## Point defects in crystals that contain tantalum: density of states near the Fermi level and change in volume per atom

I calculated the density of states near the Fermi level and change in volume per atom of 14 point defects in crystals that contain tantalum with LDA in VASP, and the table below lists the results.

```
crystal,crystal structure,defect,DOS within 0.4 eV of the Fermi level (states/eV per atom),change in volume (%)
TaSiC2,P3m1,"Sb-doped, cell of 36 atoms",0.362,2.06
ZrTaNb2N4,P3m1,"Sb-doped, −2.4% biaxial strain in the (0001) plane, cell of 32 atoms",0.242,1.30
YTaC2,R-3m,"Hf-doped, cell of 28 atoms",0.202,0.95
TiTaCo6,P4/mmm,"Zr-doped, cell of 32 atoms",1.224,0.72
TaMo4,I4/m,"Zr-doped, cell of 25 atoms",0.531,0.65
Ta2Si,I4/mcm,"As-doped, cell of 24 atoms",0.600,0.47
TaV2N3,P-6m2,8.33% O,0.160,0.17
TaB2,P6/mmm,25% Nb,0.309,0.13
TaVC2,R-3m,"Nb-doped, cell of 28 atoms",0.418,-0.01
TaNbC2,P-6m2,"O-doped, cell of 32 atoms",0.414,-0.20
HfTaC2,R-3m,7.14% N,0.270,-0.38
Ta3VSi4,Pmm2,8.33% W,0.458,-0.51
TiTaNbC3,I4mm,"W-doped, cell of 30 atoms",0.324,-0.54
TaPbS2,P6_3/mmc,25% O,0.291,-8.21
```

The change in volume per atom does not follow the density of states near the Fermi level in any obvious way here. The density of states near the Fermi level of Zr-doped TiTaCo6, 1.224 states/eV per atom, is the highest density of states near the Fermi level here, while that of TaV2N3 with 8.33% O, 0.160 states/eV per atom, is the lowest density of states near the Fermi level.